The following table covers 14 crystals of space group C2 that contain sulfur. Their effective electron mass, effective hole mass, band gap and volume per atom are not measured values but results of PBEsol calculations that I carried out with VASP.

```
crystal       electron mass (mₑ)  hole mass (mₑ)  band gap (eV)  volume per atom (Å³)
ZnHgPbS3                    0.54             0.4          0.412                22.209
CaAgAuSiS4                  0.30             0.4          0.520                21.282
KAgSb2S4                    0.32             0.4          0.630                25.978
ZnCu2SiSe2S2                0.14             0.4          0.824                19.108
AlGaCu2Se2S2                0.13             0.4          0.885                19.737
HfTiSe2S2                   1.28             0.9          1.286                27.434
GaPSe2S2                    0.64             0.6          1.512                23.728
SiGe2S6                     0.52             1.0          1.582                22.029
MgZn2Cd3S6                  0.16             0.4          1.590                22.443
Hf2Se3S                     1.10             2.0          1.616                30.482
Al2Ag2S3O                   0.28             1.9          1.819                19.817
Ge3SnS8                     0.41             0.6          2.060                24.438
SiS2                        0.59             1.5          2.207                25.620
MgGa2Se2S2                  0.21             0.5          2.216                23.285
```

Of the crystals in the table, Hf2Se3S has the largest volume per atom (30.482 Å³) and ZnCu2SiSe2S2 the smallest (19.108 Å³). Crystals with a larger volume per atom mostly have a larger effective electron mass as well. KAgSb2S4 does not fit this tendency: its volume per atom is larger than that of ZnHgPbS3 (25.978 Å³ against 22.209 Å³), yet its effective electron mass is smaller (0.32 mₑ against 0.54 mₑ).